# Films with (100) faces that contain arsenic: calculated work function and density of states near the Fermi level

The following table contains calculated values of the work function and density of states near the Fermi level for 7 films with (100) faces that contain arsenic. The calculations were performed in GPAW 26.7.0 with r2SCAN. All crystal structures had been relaxed with PBE before the present calculations were made.

```
crystal          crystal structure                    film  work function (eV)  DOS within 0.2 eV of the Fermi level (states/eV per atom)
GeAs(100)                     I4mm                  13.1 Å               4.995                                                        0.4
WMoSi2As2(100)                   –  8 Å, As at the surface               4.897                                                        0.7
MoAs(100)                     Pnma                  12.1 Å               4.820                                                        0.7
Nb2AsP(100)                   Imm2                  10.2 Å               4.671                                                        0.5
LiCoAs(100)                 P4/nmm                   9.4 Å               4.256                                                        0.6
LaPd2As2(100)               I4/mmm                   6.5 Å               3.916                                                        0.4
Sr2LaTaAs4(100)               C2/m                   7.1 Å               1.909                                                        0.5
```

The density of states near the Fermi level and the work function of these crystals do not appear to be related in any clear way. Of the crystals in the table, GeAs(100) has the largest work function, at 4.995 eV, and Sr2LaTaAs4(100) has the smallest, at 1.909 eV.